The table lists Fermi velocity and density of states near the Fermi level for 13 crystals of three elements, calculated with r2SCAN+rVV10 in VASP 6.6.1. Relaxation of the structures had been done separately with PBEsol.

| crystal | mean Fermi velocity (×10⁵ m/s) | DOS within 0.2 eV of the Fermi level (states/eV per atom) |
|---|---|---|
| ZrTiN2 (R-3m) | 6.96 | 0.38 |
| AlCuPt (half-Heusler) | 9.37 | 0.39 |
| TaWMo2 (Heusler) | 7.77 | 0.43 |
| CoNiRu2 (Pmmm) | 3.85 | 1.08 |
| Ti2SiPb (P-6m2) | 2.93 | 0.54 |
| TiCrN2 (P4/mmm) | 6.27 | 0.29 |
| MnWC2 (Amm2) | 4.17 | 0.40 |
| CoIrMo2 (P3m1) | 4.08 | 0.80 |
| HfNi2Sn (Heusler) | 4.26 | 0.49 |
| RuSnAs2 (R3m) | 4.96 | 0.57 |
| Al2CoNi (P4/mmm) | 3.95 | 0.53 |
| NbMoN2 (R-3m) | 5.70 | 0.63 |
| CdRuAs2 (R3m) | 3.63 | 0.81 |

The density of states near the Fermi level ranges from 0.29 states/eV per atom for TiCrN2 to 1.08 states/eV per atom for CoNiRu2. The data show a tendency for density of states near the Fermi level to decrease as Fermi velocity increases: entries with a higher Fermi velocity mostly have a lower density of states near the Fermi level. Compared with Ti2SiPb, CoIrMo2 has a higher Fermi velocity (4.08 ×10⁵ m/s against 2.93 ×10⁵ m/s) but a higher density of states near the Fermi level (0.80 states/eV per atom against 0.54 states/eV per atom), contrary to the tendency. The comparison of NbMoN2 with MnWC2 runs against the tendency too: Fermi velocity is 5.70 ×10⁵ m/s for NbMoN2 and 4.17 ×10⁵ m/s for MnWC2, so NbMoN2 has the higher Fermi velocity, but density of states near the Fermi level is 0.63 states/eV per atom for NbMoN2 and 0.40 states/eV per atom for MnWC2, which makes it higher for NbMoN2. Averaged over the 3 entries that contain ruthenium, the density of states near the Fermi level is 0.82 states/eV per atom, compared with 0.49 states/eV per atom for the rest.